**Crystals that contain scandium and their calculated band gap and net spin moment per atom**

For 6 crystals that contain scandium we calculated the band gap and net spin moment per atom with PBE in Quantum ESPRESSO 7.5, and the table collects the results. These calculations use structures that were relaxed with a different method, PBEsol. The mean atomic mass is just the formula's atomic masses averaged, so it is not an output of the calculations.

\begin{tabular}{lrrr}
\hline
crystal & mean atomic mass (u) & band gap (eV) & net moment per atom (μB) \\
\hline
ScRuBi2O6 (P4/mmm) & 66.0 & 0.000 & 0.1 \\
ScTiAl2O6 (R3) & 24.3 & 0.000 & 0.1 \\
ScFe2 (P6\_3/mmc) & 52.2 & 0.000 & 0.8 \\
ScAl2FeO6 (P-3m1) & 25.1 & 0.457 & 0.5 \\
ScAlFe2O6 (R3) & 28.0 & 0.856 & 0.0 \\
ScFeBi2O6 (R3) & 61.5 & 1.020 & 0.5 \\
\hline
\end{tabular}

In this table there is no clear connection between the band gap and the net spin moment per atom.